The table lists the lattice parameter b and lattice parameter a of 7 crystals of space group Pmn2_1 that contain sulfur, calculated with LDA in VASP 6.6.1.

| crystal | b (Å) | a (Å) |
|---|---|---|
| CrCS | 5.1761 | 2.875 |
| IrPS | 4.5241 | 3.603 |
| IrBiS | 5.0105 | 3.897 |
| IrSbS | 4.8896 | 3.837 |
| NbIrS | 5.1501 | 4.008 |
| IrAsS | 4.6491 | 3.694 |
| IrWS | 5.5834 | 3.675 |

The lattice parameter a of NbIrS, 4.008 Å, is the maximum of the set. The minimum, 2.875 Å, belongs to CrCS. Within this table, lattice parameter a does not follow lattice parameter b in any evident way. CrCS and NbIrS have nearly equal lattice parameter b (5.1761 Å and 5.1501 Å) but clearly different lattice parameter a (2.875 Å and 4.008 Å). Along the series IrPS 3.603 Å, IrAsS 3.694 Å, IrSbS 3.837 Å, IrBiS 3.897 Å, the lattice parameter a increases at each step down the group.